### Crystals that contain iron: degree of spin polarisation near the Fermi level and net spin moment per atom

The table below lists the degree of spin polarisation near the Fermi level and net spin moment per atom of 16 crystals that contain iron, all calculated with WC in SIESTA 5.4.2. Before these calculations, the crystal structures were relaxed with a different method, PBEsol.

| crystal | degree of spin polarisation (%) | net moment per atom (μB) |
|---|---|---|
| Fe2Ni3Pt3 (Pmmm) | 51.5 | 1.2 |
| FeNi (R-3m) | 64.4 | 1.6 |
| FeNi2 (CdI2 type) | 58.2 | 1.3 |
| ScFe2RuO6 (R3) | 78.0 | 0.1 |
| Fe4Ni (Fmmm) | 2.4 | 2.0 |
| MnFeNi3Pd3 (Pmmm) | 42.4 | 1.2 |
| Fe2MoB4 (Immm) | 64.8 | 0.2 |
| MnAlFeAs (P2_1) | 58.9 | 0.8 |
| Fe3Ni2Pd (C2/m) | 60.9 | 1.6 |
| BaFeO3 (P6_3/mmc) | 100.0 | 0.4 |
| Fe2CoPt2 (I4mm) | 33.1 | 1.6 |
| MnFe2Co (P4/mmm) | 15.2 | 1.9 |
| FeRhGe (P-62m) | 65.1 | 1.0 |
| MnFe3Pt2 (P4/mmm) | 29.9 | 2.1 |
| FeCu (R-3m) | 48.1 | 1.2 |
| FeNi3 (R-3m) | 69.0 | 1.1 |

The highest degree of spin polarisation near the Fermi level in this table is that of BaFeO3, 100.0 %, while the lowest is that of Fe4Ni, 2.4 %. Broadly speaking, where the degree of spin polarisation near the Fermi level is higher, the net spin moment per atom is smaller. Not every pair follows this. The net spin moment per atom of FeNi (1.6 μB) is larger than that of Fe2Ni3Pt3 (1.2 μB), even though FeNi has a higher degree of spin polarisation near the Fermi level, 64.4 % against 51.5 %. FeNi and Fe2MoB4 have nearly the same degree of spin polarisation near the Fermi level (64.4 % and 64.8 %), but their net spin moment per atom differs clearly: 1.6 μB against 0.2 μB.